The table lists the density and lattice parameter a of 12 crystals of space group I-4m2 that contain carbon, as calculated with PBEsol in SIESTA.

```
crystal   density (g/cm³)  a (Å)
Ti4PC                 4.2  4.490
GePb3C2               8.5  3.923
Si2C                  2.9  3.257
GeSn3C2               6.2  3.836
Si3GeC2               3.8  3.273
TiSi2C3               3.4  3.157
Ti4CN                 4.7  4.167
La2H2C                3.9  4.182
Ge4C                  5.5  3.726
Ti4AsC                4.8  4.628
TaSi2C3               6.5  3.175
ZrZnAgC2              5.2  4.020
```

Across these crystals, the density gives no clear indication of the lattice parameter a. A mean density of 6.0 g/cm³ is found for the 4 crystals that contain germanium, compared with 4.5 g/cm³ for the rest. For GePb3C2 a density of 8.5 g/cm³ was obtained, the highest in the set, and for Si2C one of 2.9 g/cm³, the lowest.